# Results for silicon vacancies in crystals that contain carbon: maximum gap near the Fermi level, maximum shift of a host atom and outward shift of the neighbours

This table gives calculated values, not measured ones: the maximum gap near the Fermi level, maximum shift of a host atom and outward shift of the neighbours of 7 silicon vacancies in crystals that contain carbon, obtained with PBEsol in GPAW.

| crystal | crystal structure | defect | max. gap near the Fermi level (eV) | max. shift of a host atom (Å) | mean outward shift of neighbours (Å) |
|---|---|---|---|---|---|
| Si3SnC4 | P-43m | Si vacancy, cell of 31 atoms | 1.24 | 0.3 | 0.20 |
| SiC | Cm | Si vacancy (site 6 of 6), cell of 23 atoms | 0.86 | 0.8 | 0.36 |
| Si7SnC8 | Cm | Si vacancy (site 5 of 7), cell of 31 atoms | 1.01 | 0.3 | 0.27 |
| TiSiC2 | P6_3mc | Si vacancy, cell of 31 atoms | 0.62 | 1.9 | 0.62 |
| SiSn3C4 | P-43m | Si vacancy, cell of 31 atoms | 1.01 | 0.4 | 0.40 |
| Si5SnC6 | Pm | Si vacancy (site 3 of 5), cell of 23 atoms | 0.39 | 0.8 | 0.31 |
| SiSnC2 | P3m1 | Si vacancy, cell of 35 atoms | 1.77 | 0.4 | 0.28 |

Of all entries, the Si vacancy in SiSnC2 reaches the largest maximum gap near the Fermi level (1.77 eV), while the Si vacancy in Si5SnC6 shows the smallest (0.39 eV). In general, the maximum shift of a host atom falls as the maximum gap near the Fermi level rises, although not in every case. Counter to this tendency, the maximum shift of a host atom of the Si vacancy in SiSnC2 (0.4 Å) is larger than that of the Si vacancy in Si7SnC8 (0.3 Å), even though the maximum gap near the Fermi level of the Si vacancy in SiSnC2 is larger (1.77 eV vs 1.01 eV).